Density of states near the Fermi level, density and lattice parameter c across crystals of space group I4mm that contain tungsten, computed values

The table below lists the density of states near the Fermi level, density and lattice parameter c of 6 crystals of space group I4mm that contain tungsten, all calculated with vdW-DF in SIESTA.

```
crystal     DOS within 0.2 eV of the Fermi level (states/eV per atom)  density (g/cm³)  c (Å)
Ti2NiCu3W2                                                       1.13           10.168  11.49
Ti2CoCu3W2                                                       0.93           10.217  11.66
Ti2Cu3RuW2                                                       0.85           10.410  11.94
Ti2Cu3IrW2                                                       0.79           11.626  11.69
VWO5                                                             0.34            4.358   8.94
NbWO5                                                            0.29            4.454   9.33
```

Among these crystals, VWO5 has the smallest lattice parameter c, 8.94 Å, while Ti2Cu3RuW2 has the largest lattice parameter c, 11.94 Å. If you compare two crystals from the table, the one with the higher density usually also has the larger lattice parameter c. The tendency does not hold for Ti2Cu3IrW2 and Ti2Cu3RuW2. The density of Ti2Cu3IrW2 is higher, 11.626 g/cm³ compared with 10.410 g/cm³, but its lattice parameter c, 11.69 Å, is smaller than that of Ti2Cu3RuW2, 11.94 Å.